Calculated here with HSE06 in VASP: net spin moments per atom of 14 crystals that contain barium, one row per crystal. Before these calculations, all crystal structures had been relaxed with r2SCAN. The mean atomic mass is not a calculated result but follows directly from the formula.

| crystal | mean atomic mass (u) | net moment per atom (μB) |
|---|---|---|
| Ba4TiRuO8 (Cmmm) | 59 | 0.143 |
| BaCuO2 (Pmma) | 58 | 0.250 |
| Ba6Ni5O15 (R32) | 52 | 0.077 |
| BaMnSb2 (I4/mmm) | 109 | 0.000 |
| BaSrRu2O6 (Imm2) | 52 | 0.400 |
| Ba2HfRuO6 (Fm-3m) | 65 | 0.200 |
| Ba2NbFeO6 (P4/mmm) | 52 | 0.500 |
| Ba2TaFeO6 (P4/mmm) | 61 | 0.500 |
| Ba2NbRuO6 (Fm-3m) | 56 | 0.100 |
| BaVO3 (cubic perovskite) | 47 | 0.200 |
| Ba2CoMoO6 (Fm-3m) | 53 | 0.300 |
| BaMnO3 (P6_3/mmc) | 48 | 0.600 |
| BaNi3O4 (Cmmm) | 47 | 0.250 |
| Ba2TiVO6 (P4/mmm) | 47 | 0.100 |

At the top of the range sits BaMnO3, with a net spin moment per atom of 0.600 μB. BaMnSb2 is at the bottom with 0.000 μB. No clear relation between mean atomic mass and net spin moment per atom shows up in this table.